Using GPAW 26.7.0 and r2SCAN, we obtained the change in volume per atom and density of states near the Fermi level of 11 point defects in crystals that contain tin, listed in the table that follows.

```json
[
  {"crystal": "CdSn2As2", "crystal structure": "R-3m", "defect": "25% Mg", "change in volume (%)": -0.46, "DOS within 0.4 eV of the Fermi level (states/eV per atom)": 0.3},
  {"crystal": "Si4GeSn3", "crystal structure": "P3m1", "defect": "16.7% In", "change in volume (%)": -0.11, "DOS within 0.4 eV of the Fermi level (states/eV per atom)": 0.1},
  {"crystal": "SiGeSn", "crystal structure": "Pmm2", "defect": "25% In", "change in volume (%)": -0.33, "DOS within 0.4 eV of the Fermi level (states/eV per atom)": 0.1},
  {"crystal": "NiAg2Sn", "crystal structure": "P4/nmm", "defect": "25% Cd", "change in volume (%)": 2.52, "DOS within 0.4 eV of the Fermi level (states/eV per atom)": 0.4},
  {"crystal": "Hf2SnC", "crystal structure": "P6_3/mmc", "defect": "25% Zr", "change in volume (%)": 0.92, "DOS within 0.4 eV of the Fermi level (states/eV per atom)": 0.3},
  {"crystal": "Zr2SnC", "crystal structure": "P6_3/mmc", "defect": "25% Ge", "change in volume (%)": -2.04, "DOS within 0.4 eV of the Fermi level (states/eV per atom)": 0.4},
  {"crystal": "Ge5Sn", "crystal structure": "Imm2", "defect": "20% As, +1.6% biaxial strain in the (100) plane", "change in volume (%)": 0.50, "DOS within 0.4 eV of the Fermi level (states/eV per atom)": 0.4},
  {"crystal": "Ca2Ge2Sn", "crystal structure": "P4/mbm", "defect": "25% Sb", "change in volume (%)": 5.69, "DOS within 0.4 eV of the Fermi level (states/eV per atom)": 0.3},
  {"crystal": "Si2GeSn", "crystal structure": "P3m1", "defect": "25% Mg", "change in volume (%)": -0.85, "DOS within 0.4 eV of the Fermi level (states/eV per atom)": 0.2},
  {"crystal": "Cu5AuSn2", "crystal structure": "Amm2", "defect": "25% As", "change in volume (%)": -1.63, "DOS within 0.4 eV of the Fermi level (states/eV per atom)": 0.3},
  {"crystal": "Zr10AlGaSn6", "crystal structure": "P-31m", "defect": "10% Hf", "change in volume (%)": -0.33, "DOS within 0.4 eV of the Fermi level (states/eV per atom)": 0.6}
]
```

We find no clear relation between the change in volume per atom and the density of states near the Fermi level in this table. At the top end of the change in volume per atom values sits Ca2Ge2Sn with 25% Sb with 5.69 %. At the bottom end is Zr2SnC with 25% Ge with −2.04 %.